### Calculated gap between filled and empty levels and substitution energy of point defects in crystals that contain zirconium

Table 1 gives calculated values of gap between filled and empty levels and substitution energy for 9 point defects in crystals that contain zirconium. The calculations used PBE and were run in Quantum ESPRESSO.

```json
[
  {"crystal": "ZrSi5N8", "crystal structure": "I-4", "defect": "Bi-doped, cell of 28 atoms", "gap between filled and empty levels (eV)": 0.00, "substitution energy (eV)": 5.401},
  {"crystal": "ZrO2", "crystal structure": "P2_1/c", "defect": "Cl-doped, cell of 24 atoms", "gap between filled and empty levels (eV)": 0.00, "substitution energy (eV)": 5.125},
  {"crystal": "Mg2Zr3O8", "crystal structure": "P6_3mc", "defect": "Bi-doped, cell of 26 atoms", "gap between filled and empty levels (eV)": 0.00, "substitution energy (eV)": 7.862},
  {"crystal": "ZrMnO3", "crystal structure": "R3c", "defect": "Ga-doped, cell of 40 atoms", "gap between filled and empty levels (eV)": 0.04, "substitution energy (eV)": 1.445},
  {"crystal": "La2Zr2O7", "crystal structure": "Fd-3m", "defect": "Cl-doped, cell of 44 atoms", "gap between filled and empty levels (eV)": 0.37, "substitution energy (eV)": 6.269},
  {"crystal": "Zr2SeO3", "crystal structure": "Pmm2", "defect": "Hf-doped, cell of 24 atoms", "gap between filled and empty levels (eV)": 1.38, "substitution energy (eV)": -0.166},
  {"crystal": "ZrTiSn2O6", "crystal structure": "R3m", "defect": "Hf-doped, cell of 40 atoms", "gap between filled and empty levels (eV)": 2.17, "substitution energy (eV)": -0.295},
  {"crystal": "ZrSiO4", "crystal structure": "I-4m2", "defect": "Ti-doped, −3.6% biaxial strain in the (001) plane, cell of 30 atoms", "gap between filled and empty levels (eV)": 2.54, "substitution energy (eV)": 0.214},
  {"crystal": "ZrHf2TiO8", "crystal structure": "I-4", "defect": "Si-doped, cell of 48 atoms", "gap between filled and empty levels (eV)": 3.38, "substitution energy (eV)": 1.071}
]
```

Where the gap between filled and empty levels is larger, the substitution energy is usually lower. The trend does not hold for Cl-doped La2Zr2O7 relative to Cl-doped ZrO2. The gap between filled and empty levels is larger for Cl-doped La2Zr2O7 (0.37 eV) than for Cl-doped ZrO2 (0.00 eV). The substitution energy of Cl-doped La2Zr2O7 (6.269 eV) is nonetheless higher than that of Cl-doped ZrO2 (5.125 eV).